This table lists the minimum direct gaps of 9 crystals of three elements. The values were calculated with PBE in FLEUR. These calculations start from structures that had already been relaxed with r2SCAN. The mean atomic mass is not a calculated result. It follows directly from the chemical formula.

| crystal | minimum direct gap (eV) | mean atomic mass (u) |
|---|---|---|
| TlBiSe2 (R-3m) | 0.22 | 142.83 |
| Tl3AsSe3 (R3m) | 0.76 | 132.14 |
| RbAgSe (half-Heusler) | 0.43 | 90.77 |
| AlInAs2 (Pmn2_1) | 0.64 | 72.91 |
| LaNbO4 (P-4m2) | 2.10 | 49.30 |
| Rb2TiCl6 (Fm-3m) | 2.16 | 47.94 |
| Ca2ZnP2 (I4/mmm) | 1.18 | 41.50 |
| Ca3SiS (P3m1) | 0.83 | 36.08 |
| ZrTi3O8 (Immm) | 2.14 | 30.23 |

The columns for mean atomic mass and minimum direct gap show a trend. The minimum direct gap mostly decreases as the mean atomic mass increases. Comparing LaNbO4 and Ca3SiS shows an exception. The mean atomic mass is higher for LaNbO4 (49.30 u) than for Ca3SiS (36.08 u). The minimum direct gap, however, is larger for LaNbO4 (2.10 eV) than for Ca3SiS (0.83 eV). The 3 crystals that contain selenium have a mean minimum direct gap of 0.47 eV. The other crystals have a mean minimum direct gap of 1.51 eV. The table spans values of the minimum direct gap from 0.22 eV to 2.16 eV. The top value is found for Rb2TiCl6. The bottom value is found for TlBiSe2.